The densities of states near the Fermi level of crystals of three elements

Using SIESTA and PBEsol, we obtained the densities of states near the Fermi level of 12 crystals of three elements, listed in the table that follows. Structural relaxation was carried out separately, with r2SCAN, ahead of these calculations. The mean atomic mass listed alongside is simply derived from each formula.

\begin{tabular}{lrrr}
\hline
crystal & structure & mean atomic mass (u) & DOS within 0.2 eV of the Fermi level (states/eV per atom) \\
\hline
Cd2SeS & R-3m & 84.0 & 0.25 \\
Cu3BiS4 & P-43m & 66.0 & 0.57 \\
Sr2VO4 & I4/mmm & 41.5 & 0.32 \\
TaNbC2 & C2/m & 74.5 & 0.35 \\
ScNbSi & Fmmm & 55.3 & 0.58 \\
LaAlSe3 & cubic perovskite & 80.6 & 0.19 \\
Ta3MoSi2 & Fmm2 & 115.8 & 0.79 \\
NiPd5C2 & C2 & 76.9 & 0.46 \\
VW2N3 & Amm2 & 76.8 & 0.49 \\
TiGaNi & P-62m & 58.8 & 0.61 \\
NiPdSn4 & P4/mmm & 106.7 & 0.43 \\
Zr3NbN4 & P4/mmm & 52.8 & 0.36 \\
\hline
\end{tabular}

The density of states near the Fermi level and the mean atomic mass vary largely independently of each other across the table. The density of states near the Fermi level is highest for Ta3MoSi2 (0.79 states/eV per atom) and lowest for LaAlSe3 (0.19 states/eV per atom).